This table holds 12 crystals that contain tantalum. For each one it gives the mean nearest-neighbour distance, density, band gap and effective electron mass, as calculated with LDA in VASP.

```
crystal       structure  mean nearest-neighbour distance (Å)  density (g/cm³)  band gap (eV)  electron mass (mₑ)
Ca2TaSbO6          I4/m                               2.0856            6.047          1.367               0.570
LuTaGe2O6         Fm-3m                               2.1449            7.528          1.472               0.278
TaInGe2O6         Fm-3m                               2.1347            6.933          1.610               0.292
ScTaGe2O6         Fm-3m                               2.1257            6.240          1.675               0.279
TaAlGe2O6         Fm-3m                               2.0268            6.794          1.995               0.273
Ba2TaBiO6         Fm-3m                               2.2108            8.196          2.386               0.740
Sr2TaBiO6          I4/m                               2.1249            7.683          2.477               0.588
Ta2O5                Cm                               1.9323            8.383          3.062               2.434
LuTaO4           Cmc2_1                               1.9808            9.186          3.432               1.657
LuY2ScTa4O16         C2                               1.9519            8.361          3.773               1.433
LuScTa2O8         I-4m2                               1.8886            7.475          3.911               1.100
TaGaO4           P3_121                               1.8164            5.152          4.518               0.672
```

In most cases, a crystal with a larger effective electron mass also has a larger band gap. This is a tendency, not a law. TaAlGe2O6 and Ca2TaSbO6 are a counterexample. With 0.570 mₑ against 0.273 mₑ, Ca2TaSbO6 has the larger effective electron mass. But its band gap is smaller: 1.367 eV, against 1.995 eV for TaAlGe2O6. Compare Ta2O5 with TaGaO4 as well. Their effective electron masses are 2.434 mₑ and 0.672 mₑ, so the effective electron mass of Ta2O5 is larger. Their band gaps are 3.062 eV and 4.518 eV. The band gap of Ta2O5 is thus smaller, which again goes against the trend. Group the crystals that contain germanium. There are 4 of them, with a mean effective electron mass of 0.281 mₑ. The others average 1.149 mₑ.